We calculated the lattice parameter c, mean nearest-neighbour distance and lattice parameter b of 9 crystals of space group P2 with PBEsol, using SIESTA, and collected the results in the table.

```
crystal,c (Å),mean nearest-neighbour distance (Å),b (Å)
LaScTaNbO8,5.249,1.974,5.637
LaTiTaNbO8,5.223,1.979,5.687
InAg9Sn2,7.622,2.894,5.115
SiGeSnO6,5.455,1.708,6.007
Li6BiAsO8,5.162,1.983,6.124
Hf2TiNbO8,5.780,1.995,5.561
Hf2TiVO8,5.674,1.935,5.469
InAu9Sn2,7.630,2.886,5.186
Hf2TiTaO8,5.780,1.996,5.568
```

There is a clear tendency in the table. Crystals whose lattice parameter c is larger usually have a mean nearest-neighbour distance that is larger. One pair that goes against it is SiGeSnO6 (lattice parameter c 5.455 Å, mean nearest-neighbour distance 1.708 Å) and Li6BiAsO8 (lattice parameter c 5.162 Å, mean nearest-neighbour distance 1.983 Å). SiGeSnO6 has the larger lattice parameter c, yet its mean nearest-neighbour distance is smaller. The same happens with Hf2TiVO8 and LaTiTaNbO8: the lattice parameter c of Hf2TiVO8 is larger (5.674 Å against 5.223 Å), but its mean nearest-neighbour distance of 1.935 Å is smaller than the 1.979 Å of LaTiTaNbO8. A series in which one element moves down its group shows the mean nearest-neighbour distance increasing at every step: Hf2TiVO8 1.935 Å, Hf2TiNbO8 1.995 Å, Hf2TiTaO8 1.996 Å.